## Volume per atom and density of crystals of space group Cm that contain arsenic

We calculate the volume per atom and density of 11 crystals of space group Cm that contain arsenic. We use GFN1-xTB and run the calculations in tblite. The table below shows the results. The mean atomic mass is not a calculated result. It follows from the formula alone.

| crystal | mean atomic mass (u) | volume per atom (Å³) | density (g/cm³) |
|---|---|---|---|
| B4AsN3 | 20 | 7.745 | 4.293 |
| Al4As2PN | 38 | 18.852 | 3.333 |
| Ga4As2PN | 59 | 20.494 | 4.798 |
| Al4AsP3 | 34 | 21.430 | 2.671 |
| GaAlAs2 | 62 | 22.802 | 4.489 |
| Ga4AsP3 | 56 | 22.808 | 4.066 |
| Al3Ga2InAs6 | 65 | 22.889 | 4.744 |
| Al2Ga3As5 | 64 | 23.061 | 4.592 |
| Ga8As7P | 70 | 23.837 | 4.847 |
| Ga6SbAs5 | 76 | 24.860 | 5.091 |
| In4AsP3 | 78 | 26.918 | 4.836 |

Al4AsP3 shows the lowest density, 2.671 g/cm³. Ga6SbAs5 shows the highest, 5.091 g/cm³. As a rule, a higher density comes with a higher mean atomic mass. The rule is a tendency, not a law.

An exception is B4AsN3 against Al4As2PN. Its density is higher (4.293 g/cm³ against 3.333 g/cm³), yet its mean atomic mass is lower (20 u against 38 u). Compare the volumes per atom: 18.852 Å³ for Al4As2PN and 7.745 Å³ for B4AsN3. The extra room in Al4As2PN more than offsets its heavier atoms. That is why Al4As2PN is the less dense crystal. The 7 crystals that contain gallium have a mean density of 4.661 g/cm³. The others have a mean of 3.783 g/cm³.